Set: 18 crystals of four elements. Quantities: density, density of states near the Fermi level and volume per atom. Source: HSE06 calculations in the unnamed code.

<table>
<tr><th>crystal</th><th>structure</th><th>density (g/cm³)</th><th>DOS within 0.2 eV of the Fermi level (states/eV per atom)</th><th>volume per atom (Å³)</th></tr>
<tr><td>HfTa2NbN4</td><td>Pmm2</td><td>13.065</td><td>0.35</td><td>10.952</td></tr>
<tr><td>ZrW2MoN2</td><td>Amm2</td><td>12.424</td><td>0.36</td><td>12.984</td></tr>
<tr><td>Ta2NbCN2</td><td>Pm</td><td>11.876</td><td>0.17</td><td>11.531</td></tr>
<tr><td>TaNbCN</td><td>R3m</td><td>11.449</td><td>0.22</td><td>10.873</td></tr>
<tr><td>InAu2PdSb</td><td>P3m1</td><td>11.258</td><td>0.33</td><td>21.738</td></tr>
<tr><td>ZrHfNb2N4</td><td>P3m1</td><td>9.606</td><td>0.15</td><td>11.053</td></tr>
<tr><td>TaNb4C2N3</td><td>P-6m2</td><td>9.403</td><td>0.33</td><td>10.925</td></tr>
<tr><td>LaZnAuBi2</td><td>P3m1</td><td>9.093</td><td>0.02</td><td>29.921</td></tr>
<tr><td>HgPb2Te2Se</td><td>I4/mmm</td><td>8.146</td><td>0.10</td><td>32.249</td></tr>
<tr><td>Ti2RuMoN2</td><td>Imm2</td><td>7.804</td><td>0.24</td><td>11.375</td></tr>
<tr><td>ZrNbCN</td><td>R3m</td><td>7.567</td><td>0.28</td><td>11.529</td></tr>
<tr><td>KSrHf2O6</td><td>P4/mmm</td><td>6.801</td><td>0.45</td><td>14.155</td></tr>
<tr><td>SrCuAgGe2</td><td>I-4m2</td><td>6.615</td><td>0.28</td><td>20.298</td></tr>
<tr><td>Sc2Ga4FeGe2</td><td>I4/mmm</td><td>6.170</td><td>0.30</td><td>17.044</td></tr>
<tr><td>HfTi2NiSi4</td><td>Pm</td><td>6.091</td><td>0.40</td><td>15.173</td></tr>
<tr><td>Ti2MoSi4Ge2</td><td>C222</td><td>5.856</td><td>0.23</td><td>14.155</td></tr>
<tr><td>AlCu2AgTe4</td><td>I-42m</td><td>5.757</td><td>0.55</td><td>27.845</td></tr>
<tr><td>TiVCN</td><td>R3m</td><td>5.724</td><td>0.30</td><td>9.053</td></tr>
</table>

The density of states near the Fermi level gives no useful guide to the density for these crystals.